Computed formation energy, density and mean nearest-neighbour distance of crystals that contain oxygen

Calculations with MACE-MPA-0 in MACE gave formation energy, density and mean nearest-neighbour distance for 14 crystals that contain oxygen. The table collects the results. The mean atomic mass is not a calculated result. It follows from the formula.

| crystal | structure | formation energy (eV/atom) | density (g/cm³) | mean nearest-neighbour distance (Å) | mean atomic mass (u) |
|---|---|---|---|---|---|
| Mg5ZnO6 | Cm | −2.58 | 3.453 | 2.01 | 23.6 |
| Al2O3 | Pna2_1 | −3.15 | 3.655 | 1.81 | 20.4 |
| NaLiTi2O4 | C2/m | −2.65 | 3.826 | 2.09 | 23.7 |
| NaNbO3 | R-3 | −2.59 | 4.024 | 2.02 | 32.8 |
| La2Si3N4O3 | P-42_1m | −2.21 | 4.933 | 1.82 | 38.8 |
| SiGeO4 | P2/c | −2.24 | 5.248 | 1.80 | 27.5 |
| CaZnGe2O6 | P4/mmm | −1.76 | 5.446 | 2.02 | 34.7 |
| HfTi3O8 | C2/m | −3.30 | 5.579 | 1.97 | 37.5 |
| CdAgPO4 | Cmcm | −1.67 | 5.706 | 1.78 | 45.0 |
| ZrGe3O8 | P2/m | −2.15 | 5.708 | 1.94 | 36.4 |
| LuNbO4 | P-4m2 | −3.12 | 8.139 | 2.11 | 55.3 |
| ZrHfTiPb3O9 | P3m1 | −2.59 | 8.408 | 2.09 | 72.2 |
| Hf2ZnHgO6 | R3 | −2.53 | 9.187 | 2.06 | 71.9 |
| AuO2 | fluorite | 0.24 | 11.852 | 2.18 | 76.3 |

The density ranges from 3.453 g/cm³ for Mg5ZnO6 to 11.852 g/cm³ for AuO2. Crystals with a higher mean atomic mass mostly have a higher density as well. The rule has exceptions. The tendency fails for La2Si3N4O3 and CaZnGe2O6. The mean atomic mass is 38.8 u for La2Si3N4O3 and 34.7 u for CaZnGe2O6. The density is 4.933 g/cm³ for La2Si3N4O3 and 5.446 g/cm³ for CaZnGe2O6, so that of La2Si3N4O3 is lower. La2Si3N4O3 has heavier atoms than CaZnGe2O6. Its density is nevertheless lower. The extra room per atom accounts for this, with 13.08 Å³ for La2Si3N4O3 and 10.57 Å³ for CaZnGe2O6. Mass per atom divided by volume per atom gives the density.